# Screening results: outward shift of the neighbours, defect formation energy and maximum shift of a host atom for point defects in crystals that contain aluminium

The table below lists the outward shift of the neighbours, defect formation energy and maximum shift of a host atom of 11 point defects in crystals that contain aluminium, all calculated with PET-OMat-S in UPET.

```
crystal     crystal structure                                                                                    defect  mean outward shift of neighbours (Å)  defect formation energy (eV)  max. shift of a host atom (Å)
YAl2InN4                P-42m                                                        Al-on-Y antisite, cell of 32 atoms                                 -0.25                        -0.194                           0.25
AlBN2                    P3m1  B-on-Al antisite (site 2 of 2), −2% biaxial strain in the (0001) plane, cell of 32 atoms                                 -0.18                        -0.177                           0.25
TiNbAl12W2               Pmmm                                         Ti-on-Al antisite (site 4 of 6), cell of 32 atoms                                 -0.01                         0.282                           0.07
AlB3Sb2P2                Cmm2                                                               P vacancy, cell of 31 atoms                                 -0.48                         0.537                           2.28
Al3GaBiAs3                R3m                                      Al vacancy (next to 1 As and 3 Bi), cell of 31 atoms                                 -0.31                         0.638                           0.34
BeAl2Ni3                 Cmmm                                        Al-on-Ni antisite (12-fold site), cell of 24 atoms                                  0.05                         1.178                           0.23
VAlCo2                Heusler                                                              Co vacancy, cell of 31 atoms                                 -0.06                         1.627                           0.09
Al2O3                     R3m                                                 O vacancy (site 3 of 3), cell of 34 atoms                                 -0.13                         1.677                           0.71
ScAlN2                  P-6m2                                       N vacancy (next to 2 Al and 3 Sc), cell of 47 atoms                                  0.01                         2.881                           0.16
AlGa3InP5                 R3m                                          In-on-P antisite (site 3 of 5), cell of 40 atoms                                  0.25                         3.412                           0.27
AlIn3O6                    R3                                                              Al vacancy, cell of 39 atoms                                  0.26                        11.950                           0.29
```

Among these crystals, the Al vacancy in AlIn3O6 has the largest outward shift of the neighbours, at 0.26 Å, while the P vacancy in AlB3Sb2P2 has the smallest outward shift of the neighbours, at -0.48 Å. As a rule, though not without exceptions, a crystal with a larger outward shift of the neighbours in this table also has a higher defect formation energy. Compare the Al-on-Y antisite in YAl2InN4 with the P vacancy in AlB3Sb2P2: the outward shift of the neighbours is larger for the Al-on-Y antisite in YAl2InN4 (-0.25 Å against -0.48 Å), while the defect formation energy is lower (-0.194 eV against 0.537 eV). Averaged over the 3 crystals that contain indium, the outward shift of the neighbours is 0.09 Å. For the others it is -0.14 Å. Each defect is neutral, and any atom added or removed is exchanged with its pure element.